Calculated mean nearest-neighbour distance, density and bulk modulus for crystals that contain nitrogen

I ran PBE calculations in VASP 6.6.1 for 7 crystals that contain nitrogen, and the table collects the resulting mean nearest-neighbour distance, density and bulk modulus. I include the mean atomic mass for reference. It depends only on the formula.

| crystal | mean nearest-neighbour distance (Å) | mean atomic mass (u) | density (g/cm³) | bulk modulus (GPa) |
|---|---|---|---|---|
| Sc2AlN3 (C2/m) | 2.12 | 26.5 | 4.15 | 207 |
| InBPN (R3m) | 1.82 | 42.7 | 5.00 | 124 |
| Ti3TlN (Pm-3m) | 2.28 | 72.4 | 8.05 | 152 |
| ScInN2 (R-3m) | 2.29 | 46.9 | 6.35 | 179 |
| La3InN (Pm-3m) | 2.78 | 109.1 | 6.68 | 66 |
| GaIn3N4 (Pm) | 2.08 | 58.8 | 6.53 | 130 |
| Ga3AsPN (P3m1) | 2.21 | 54.8 | 4.88 | 82 |

Ti3TlN has the highest density here (8.05 g/cm³), while Sc2AlN3 sits at the other end with 4.15 g/cm³. The density and the mean atomic mass largely move in step: the higher the one, the higher the other, as a rule. The tendency does not hold for InBPN compared with Ga3AsPN. Although the density of InBPN is higher (5.00 g/cm³ against 4.88 g/cm³), its mean atomic mass, 42.7 u, is lower than the 54.8 u of Ga3AsPN. To get the density, take the mean atomic mass and divide it by the volume per atom. Working in u and Å³, the result times 1.6605 is the density in g/cm³.